Current results on band gap, minimum optical phonon frequency and mean nearest-neighbour distance for crystals that contain sulfur

So far I have finished 6 crystals that contain sulfur. The table shows their band gap, minimum optical phonon frequency and mean nearest-neighbour distance, all calculated with PBE in Quantum ESPRESSO.

| crystal | band gap (eV) | min. optical phonon at Γ (cm⁻¹) | mean nearest-neighbour distance (Å) |
|---|---|---|---|
| BeSO4 (I-4) | 6.916 | 165.14 | 1.512 |
| In2CdS4 (spinel) | 1.040 | 49.91 | 2.592 |
| MgHgS2 (P3m1) | 0.719 | 46.40 | 2.507 |
| AlAuS2 (P6_3/mmc) | 1.659 | 36.48 | 2.344 |
| SnS2 (Pa-3) | 0.000 | -48.06 | 2.617 |
| GeSnS2 (P4/mmm) | 0.000 | -168.46 | 2.828 |

As far as I can see, the band gap tends to run against the mean nearest-neighbour distance: where the mean nearest-neighbour distance is larger, the band gap is usually smaller. The trend fails for In2CdS4 and MgHgS2. In2CdS4 leads in mean nearest-neighbour distance, 2.592 Å to 2.507 Å, and yet its band gap of 1.040 eV is larger than the 0.719 eV of MgHgS2.

The phonon frequencies below follow the usual convention, with imaginary frequencies shown as negative. When I find a negative frequency, I take it to mean that the structure is unstable in this form.